# Minimum optical phonon frequency and formation energy of crystals of three elements

Listed here are 11 crystals of three elements with their minimum optical phonon frequency and formation energy, as calculated with MACE-MPA-0+D3(BJ) in MACE 0.3.16.

| crystal | min. optical phonon at Γ (cm⁻¹) | formation energy (eV/atom) |
|---|---|---|
| Si4SnC5 (R3m) | 91 | −0.0309 |
| HgZnTe2 (P3m1) | 30 | −0.2195 |
| GaBN2 (Pmm2) | −57 | −0.5325 |
| CuAsBr4 (C2/m) | −46 | −0.5756 |
| KLiO2 (P6_3/mmc) | −29 | −1.1380 |
| NaLiO (I4/mmm) | −123 | −1.5372 |
| SrSnBr4 (P4/nmm) | −35 | −1.6342 |
| RbK5I6 (C2/m) | 39 | −1.7773 |
| GaInO3 (Cm) | 31 | −1.8559 |
| Mg2Zn3O5 (Imm2) | 81 | −2.0749 |
| ZrHf3O8 (P-43m) | −129 | −3.6993 |

Of the crystals listed, Si4SnC5 has the highest formation energy, −0.0309 eV/atom, and ZrHf3O8 the lowest, −3.6993 eV/atom. Knowing the minimum optical phonon frequency of a crystal in this table tells little about its formation energy. A mean formation energy of −2.0611 eV/atom for the 5 crystals that contain oxygen stands against a mean of −0.7950 eV/atom for all others. The phonon frequencies below follow the usual convention: an imaginary frequency is printed as a negative number. A single negative value is enough to show that this form of the structure is not stable.